Calculated maximum zone-centre phonon frequency without LO shift, minimum optical phonon frequency and volume per atom of crystals of space group P-3m1

We report here the maximum zone-centre phonon frequency without LO shift, minimum optical phonon frequency and volume per atom of 8 crystals of space group P-3m1. Each value comes from a PBEsol calculation run in GPAW.

\begin{tabular}{lrrr}
\hline
crystal & max. phonon at Γ, no LO shift (cm⁻¹) & min. optical phonon at Γ (cm⁻¹) & volume per atom (Å³) \\
\hline
Ge3Sn & 273.1 & 36.1 & 25.7 \\
BaB2H2 & 2389.5 & 206.7 & 11.0 \\
MnCdS2 & 260.2 & 73.7 & 18.3 \\
Al2Ni & 362.3 & 170.4 & 13.5 \\
Sn3TeSe2 & 152.0 & 35.9 & 27.7 \\
MgBe2N2 & 786.7 & 323.5 & 7.7 \\
Cs2NaCl3 & 179.8 & 42.9 & 33.8 \\
Al2Cu & 347.0 & 159.1 & 14.4 \\
\hline
\end{tabular}

There is a general tendency for the minimum optical phonon frequency to be lower in crystals whose volume per atom is larger. An exception is found in Cs2NaCl3 and Ge3Sn. The volume per atom is 33.8 Å³ for Cs2NaCl3 and 25.7 Å³ for Ge3Sn, so Cs2NaCl3 has the larger volume per atom, while its minimum optical phonon frequency, 42.9 cm⁻¹, is higher than that of Ge3Sn, 36.1 cm⁻¹.